Here are 15 cadmium-doped crystals, with their substitution energy, distance to the site's neighbours and change in volume per atom as calculated with PBE using GPAW.

| crystal | crystal structure | defect | substitution energy (eV) | mean distance to neighbours (Å) | change in volume (%) |
|---|---|---|---|---|---|
| In2CuAgTe4 | I-4 | Cd-doped, cell of 32 atoms | 0.2 | 2.84 | -0.700 |
| Li5CuCl6 | P3m1 | Cd-doped, cell of 36 atoms | 3.5 | 2.81 | 3.191 |
| AlGa4InSb6 | P3m1 | Cd-doped, cell of 36 atoms | 0.5 | 2.80 | 0.708 |
| GaIn2SbAs2 | P3m1 | Cd-doped, cell of 24 atoms | 0.7 | 2.75 | 1.164 |
| Li2S | antifluorite | Cd-doped, cell of 48 atoms | 3.3 | 2.73 | 2.817 |
| Ga2CuAgSe4 | I-4 | Cd-doped, cell of 32 atoms | 0.1 | 2.68 | 1.654 |
| MgCuP | Pnma | Cd-doped, cell of 24 atoms | 1.7 | 2.61 | 4.210 |
| Zn2Hg2SeS3 | P3m1 | Cd-doped, cell of 48 atoms | 0.0 | 2.61 | 0.975 |
| ZnGeAs2 | I-42d | Cd-doped, cell of 32 atoms | 0.4 | 2.61 | 1.432 |
| AlIn5P6 | Pm | Cd-doped, cell of 24 atoms | 1.0 | 2.55 | -0.241 |
| Au2P3 | C2/m | Cd-doped, cell of 30 atoms | 0.5 | 2.51 | 0.906 |
| ZnS | P6_3mc | Cd-doped, cell of 32 atoms | 0.5 | 2.50 | 1.641 |
| NaF | rock salt | Cd-doped, cell of 32 atoms | 3.7 | 2.49 | 3.584 |
| GaF3 | R-3c | Cd-doped, cell of 32 atoms | 4.7 | 2.14 | 2.954 |
| BPO4 | I-4 | Cd-doped, cell of 30 atoms | 5.4 | 2.12 | 15.641 |

Cd-doped BPO4 tops the list for substitution energy with 5.4 eV, while Cd-doped Zn2Hg2SeS3 comes last with 0.0 eV. Where the change in volume per atom is larger, the substitution energy is mostly higher too. Not every pair fits. With a change in volume per atom of 1.654 %, Cd-doped Ga2CuAgSe4 is ahead of Cd-doped AlIn5P6 at -0.241 %, but its substitution energy of 0.1 eV is lower than the 1.0 eV of Cd-doped AlIn5P6. For substitution energy, the 3 crystals that contain zinc average 0.3 eV, against 2.1 eV for the others.

Energies of the defects, all neutral, are given for atoms exchanged with the pure elements.